The table below has 11 films with (010) faces that contain germanium in it. The columns are work function and density of states near the Fermi level. None of it is measured. It all comes from r2SCAN runs in GPAW. Before these runs, the structures had already been relaxed, using PBEsol.

```
crystal	crystal structure	film	work function (eV)	DOS within 0.2 eV of the Fermi level (states/eV per atom)
SiGeP2(010)	Cm	8.6 Å	5.08	0.234
NiPtGe2(010)	P2_1/m	3.6 Å	5.07	0.467
GeC3N4(010)	–	11 Å, Ge at the surface	4.93	0.161
Pt2SiGe(010)	P2_1/m	5.5 Å	4.81	0.436
Ti5Si2Ge8(010)	–	11 Å, Si at the surface	4.67	0.489
PtGe2(010)	–	12 Å, Ge at the surface	4.66	0.408
TiGe2(010)	Fddd	10.7 Å	4.66	0.460
WSiGe(010)	Pmmn	4.0 Å	4.55	0.998
Pt2Ge3Pb(010)	–	12 Å, Pb at the surface	4.16	0.474
Ba6SiGe3Pb2(010)	–	8 Å, Pb at the surface	3.23	0.827
Ba2SiGe(010)	–	8 Å, Si at the surface	3.20	0.756
```

The density of states near the Fermi level and the work function mostly pull in opposite directions. The crystals with the higher density of states near the Fermi level tend to have the smaller work function. Here's an exception. The density of states near the Fermi level of NiPtGe2(010), 0.467 states/eV per atom, is higher than the 0.408 states/eV per atom of PtGe2(010). Even so, the work function of NiPtGe2(010) is larger: 5.07 eV, where PtGe2(010) has 4.66 eV.

Put WSiGe(010) and Ba2SiGe(010) side by side as well. Density of states near the Fermi level: 0.998 states/eV per atom for WSiGe(010), 0.756 states/eV per atom for Ba2SiGe(010). So WSiGe(010) is the one with the higher density of states near the Fermi level. Work function: 4.55 eV for WSiGe(010), 3.20 eV for Ba2SiGe(010). Here the work function of WSiGe(010) is the larger one. For the density of states near the Fermi level, the two ends are WSiGe(010) at 0.998 states/eV per atom and GeC3N4(010) at 0.161 states/eV per atom. Now group them. Crystals that contain silicon: 6 of them, mean density of states near the Fermi level 0.623 states/eV per atom. All the others: mean density of states near the Fermi level 0.394 states/eV per atom.